## Calculated values of density and mean nearest-neighbour distance for crystals of space group Imm2

The following table collects the calculated density and mean nearest-neighbour distance of 11 crystals of space group Imm2. The calculations were carried out in UPET 0.3.1 at the PET-OMat-S level.

| crystal | density (g/cm³) | mean nearest-neighbour distance (Å) |
|---|---|---|
| HfTa3NbC5 | 12.628 | 2.24 |
| Hf2MoCN2 | 11.934 | 2.20 |
| ZrHf2TiWN5 | 11.255 | 2.20 |
| Hf3Nb2C2N3 | 11.179 | 2.26 |
| TiWSi2 | 8.089 | 2.60 |
| TiTaVB3 | 7.724 | 2.20 |
| Sr2Ca2Bi2O | 5.432 | 2.81 |
| Ge5C | 5.391 | 2.18 |
| SiGe3 | 4.465 | 2.43 |
| Si4Ge5Sn | 4.236 | 2.44 |
| YNbO4 | 3.024 | 1.97 |

Of all crystals listed, Sr2Ca2Bi2O has the largest mean nearest-neighbour distance (2.81 Å) and YNbO4 the smallest (1.97 Å). The mean nearest-neighbour distance gives no reliable indication of the density in this set. For Hf2MoCN2 and Ge5C, nearly equal values of mean nearest-neighbour distance (2.20 Å, 2.18 Å) are accompanied by clearly different values of density (11.934 g/cm³, 5.391 g/cm³). Whether each of these crystals can be synthesized is not decided by such calculations, and some are known only as computed structures.